# Table of mean nearest-neighbour distance and density of states near the Fermi level for crystals that contain silicon

The table below collects the mean nearest-neighbour distance and density of states near the Fermi level for 11 crystals that contain silicon. Every value comes from an MS-PBEl calculation carried out in VASP 6.6.1.

```json
[
  {"crystal": "TiCrSiC3", "structure": "P3m1", "mean nearest-neighbour distance (Å)": 1.9344, "DOS within 0.2 eV of the Fermi level (states/eV per atom)": 0.2},
  {"crystal": "Nb2NiSi2", "structure": "Immm", "mean nearest-neighbour distance (Å)": 2.4167, "DOS within 0.2 eV of the Fermi level (states/eV per atom)": 0.3},
  {"crystal": "TiMoSiC3", "structure": "P3m1", "mean nearest-neighbour distance (Å)": 1.9567, "DOS within 0.2 eV of the Fermi level (states/eV per atom)": 0.4},
  {"crystal": "TaNi2Si2", "structure": "I4/mmm", "mean nearest-neighbour distance (Å)": 2.3386, "DOS within 0.2 eV of the Fermi level (states/eV per atom)": 0.5},
  {"crystal": "HfNi2Si2", "structure": "I4/mmm", "mean nearest-neighbour distance (Å)": 2.3713, "DOS within 0.2 eV of the Fermi level (states/eV per atom)": 0.5},
  {"crystal": "Hf2AlSi2", "structure": "Immm", "mean nearest-neighbour distance (Å)": 2.5563, "DOS within 0.2 eV of the Fermi level (states/eV per atom)": 0.4},
  {"crystal": "Nb2PtSi2", "structure": "Immm", "mean nearest-neighbour distance (Å)": 2.4793, "DOS within 0.2 eV of the Fermi level (states/eV per atom)": 0.3},
  {"crystal": "Nb2CoSi2", "structure": "Immm", "mean nearest-neighbour distance (Å)": 2.4043, "DOS within 0.2 eV of the Fermi level (states/eV per atom)": 0.6},
  {"crystal": "WSi2", "structure": "I4/mmm", "mean nearest-neighbour distance (Å)": 2.6023, "DOS within 0.2 eV of the Fermi level (states/eV per atom)": 0.1},
  {"crystal": "Zr2AlSi2", "structure": "Immm", "mean nearest-neighbour distance (Å)": 2.5835, "DOS within 0.2 eV of the Fermi level (states/eV per atom)": 0.4},
  {"crystal": "Ni3Si", "structure": "Cu3Au type", "mean nearest-neighbour distance (Å)": 2.4484, "DOS within 0.2 eV of the Fermi level (states/eV per atom)": 0.6}
]
```

Of all entries, WSi2 has the largest mean nearest-neighbour distance, at 2.6023 Å, while TiCrSiC3 has the smallest mean nearest-neighbour distance, at 1.9344 Å. The densities of states near the Fermi level do not follow the mean nearest-neighbour distances in any clear way across this set. With mean nearest-neighbour distances of 2.6023 Å and 2.5835 Å, WSi2 and Zr2AlSi2 are almost alike in this respect, yet their densities of states near the Fermi level differ clearly, at 0.1 states/eV per atom and 0.4 states/eV per atom.